# Calculated elastic constant C13 and minimum optical phonon frequency for crystals that contain lithium

We calculated elastic constant C13 and minimum optical phonon frequency for 10 crystals that contain lithium with MACE-MPA-0, using MACE 0.3.16, and put the results in the table below.

| crystal | structure | C13 (GPa) | min. optical phonon at Γ (cm⁻¹) |
|---|---|---|---|
| LiMnS2 | R-3m | 18.32 | 130 |
| Li4GaIn2As | R-3m | 19.66 | 36 |
| Li6IClO2 | P4/mmm | 28.70 | 56 |
| LiAlO2 | R-3m | 36.32 | 248 |
| LiZnGe | P6_3mc | 38.69 | 59 |
| LiYO2 | P6_3/mmc | 44.82 | 16 |
| NaLi6BiO6 | R-3m | 50.15 | −102 |
| LiGaPb2O6 | P-31m | 69.29 | 39 |
| LiZn3SbO6 | R-3c | 83.43 | 59 |
| LiTiCo6C2 | P4/mmm | 111.50 | 78 |

There's no obvious trend connecting elastic constant C13 with minimum optical phonon frequency in these data. The highest elastic constant C13 in the table belongs to LiTiCo6C2, at 111.50 GPa, and the lowest to LiMnS2, at 18.32 GPa.

Keep in mind what a negative entry means here. It is an imaginary phonon frequency, and it signals that the crystal is not stable in the form we computed.